## Data brief: change in volume per atom and distance to the site's neighbours of point defects in crystals that contain silicon

Using LDA in GPAW, the change in volume per atom and distance to the site's neighbours were calculated for 12 point defects in crystals that contain silicon, and the results are tabulated below.

<table>
<tr><th>crystal</th><th>crystal structure</th><th>defect</th><th>change in volume (%)</th><th>mean distance to neighbours (Å)</th></tr>
<tr><td>Ti3PdSi4</td><td>Pm</td><td>25% Bi</td><td>13.302</td><td>2.87</td></tr>
<tr><td>TiSi</td><td>Pnma</td><td>25% Bi</td><td>12.284</td><td>2.79</td></tr>
<tr><td>SiC</td><td>P6_3mc</td><td>16.7% Ge</td><td>11.104</td><td>2.39</td></tr>
<tr><td>Si4SnC5</td><td>P3m1</td><td>P-doped, cell of 40 atoms</td><td>2.762</td><td>2.18</td></tr>
<tr><td>Si2GeSn</td><td>P3m1</td><td>25% Bi</td><td>2.223</td><td>2.70</td></tr>
<tr><td>Si7Sn</td><td>P-4m2</td><td>14.3% Ga</td><td>2.105</td><td>2.43</td></tr>
<tr><td>Si5Ge3</td><td>P-43m</td><td>Ga-doped, cell of 32 atoms</td><td>0.377</td><td>2.40</td></tr>
<tr><td>Zr5SiSb3</td><td>P6_3/mcm</td><td>16.7% Sn</td><td>0.174</td><td>3.14</td></tr>
<tr><td>Si7Ge3</td><td>Cm</td><td>As-doped, cell of 30 atoms</td><td>0.092</td><td>2.42</td></tr>
<tr><td>BaSi2</td><td>CdI2 type</td><td>16.7% Na</td><td>-0.958</td><td>3.19</td></tr>
<tr><td>NiSi2</td><td>fluorite</td><td>Mn-doped, cell of 24 atoms</td><td>-1.067</td><td>2.27</td></tr>
<tr><td>SiGe7</td><td>R3</td><td>B-doped, cell of 32 atoms</td><td>-2.785</td><td>2.11</td></tr>
</table>

Ti3PdSi4 with 25% Bi has the largest change in volume per atom (13.302 %), while B-doped SiGe7 has the smallest change in volume per atom (-2.785 %). In this table the distance to the site's neighbours and the change in volume per atom show no clear relation. A similar distance to the site's neighbours does not mean a similar change in volume per atom. For SiC with 16.7% Ge and Ga-doped Si5Ge3 the distance to the site's neighbours is 2.39 Å and 2.40 Å, but the change in volume per atom is 11.104 % and 0.377 %. Of the entries, 4 contain germanium. Their mean change in volume per atom is -0.023 %, compared with 4.963 % for the others.